# Maximum shift of a host atom and defect formation energy in point defects in crystals that contain sulfur

Listed are 10 point defects in crystals that contain sulfur with their maximum shift of a host atom and defect formation energy, as calculated with SevenNet-0+D3(BJ) in SevenNet.

```
crystal   crystal structure                                                                      defect  max. shift of a host atom (Å)  defect formation energy (eV)
PtS2              CdI2 type                                            H interstitial, cell of 28 atoms                           0.37                          0.38
WMoSe2S2               P3m1                                           S-on-W antisite, cell of 24 atoms                           0.11                          3.90
Bi4Te3S3               P2/m                                           Bi interstitial, cell of 31 atoms                           0.51                          0.19
HfSnSe3S               P3m1                                            O interstitial, cell of 25 atoms                           1.33                         -1.62
Zn3SeS2               I-4m2   S interstitial, −1.5% biaxial strain in the (001) plane, cell of 31 atoms                           1.03                          1.74
ZrHfS4                P-3m1                                            S interstitial, cell of 37 atoms                           1.00                          0.97
Ga4Se3S                P3m1                            Se-on-S antisite (site 1 of 2), cell of 48 atoms                           0.07                          0.22
Sb2TeSeS                R3m                                          Sb-on-S antisite, cell of 35 atoms                           0.13                          0.76
BaS               rock salt                                           Ba interstitial, cell of 33 atoms                           0.48                          6.55
SnS2              CdI2 type  Sn-on-S antisite, +1% biaxial strain in the (0001) plane, cell of 27 atoms                           0.14                         -0.13
```

Among these crystals the maximum shift of a host atom is largest for the O interstitial in HfSnSe3S (1.33 Å) and smallest for the Se-on-S antisite in Ga4Se3S (0.07 Å). The maximum shift of a host atom of these crystals shows no clear dependence on their defect formation energy.